# Calculated Poisson's ratio and mean nearest-neighbour distance of crystals that contain oxygen

I run rigid-ion Morse calculations in LAMMPS for 9 crystals that contain oxygen, and the table shows the resulting Poisson's ratio and mean nearest-neighbour distance. The mean atomic mass is not a calculated result. It follows from the formula alone.

```
crystal       structure  mean atomic mass (u)  Poisson's ratio  mean nearest-neighbour distance (Å)
CaZn3O4            Amm2                  37.5            0.436                               2.0014
CaLi2SiO4        P3_121                  18.3            0.338                               1.7868
ZnAl2O4          spinel                  26.2            0.330                               1.9142
SiGe2SnO8          C2/c                  35.0            0.275                               1.8557
Ca2TiSiO6        P4/mmm                  25.2            0.264                               1.9929
SrZnSn2O6        P4/mmm                  48.6            0.261                               2.1798
BaSr2Zr2SnO9       Cmmm                  50.5            0.260                               2.2339
SrCaTi2O6         Fm-3m                  31.9            0.257                               2.1043
Sr2ZrTiO6        P4/mbm                  41.0            0.252                               2.1233
```

I see a tendency for the Poisson's ratio to be lower in crystals whose mean nearest-neighbour distance is larger. CaZn3O4 and SiGe2SnO8 go against this: CaZn3O4 has the larger mean nearest-neighbour distance (2.0014 Å against 1.8557 Å), yet its Poisson's ratio is higher, 0.436 against 0.275. Compare CaZn3O4 and Ca2TiSiO6. Their mean nearest-neighbour distance is nearly equal, 2.0014 Å against 1.9929 Å, yet the Poisson's ratio is 0.436 for the one and 0.264 for the other.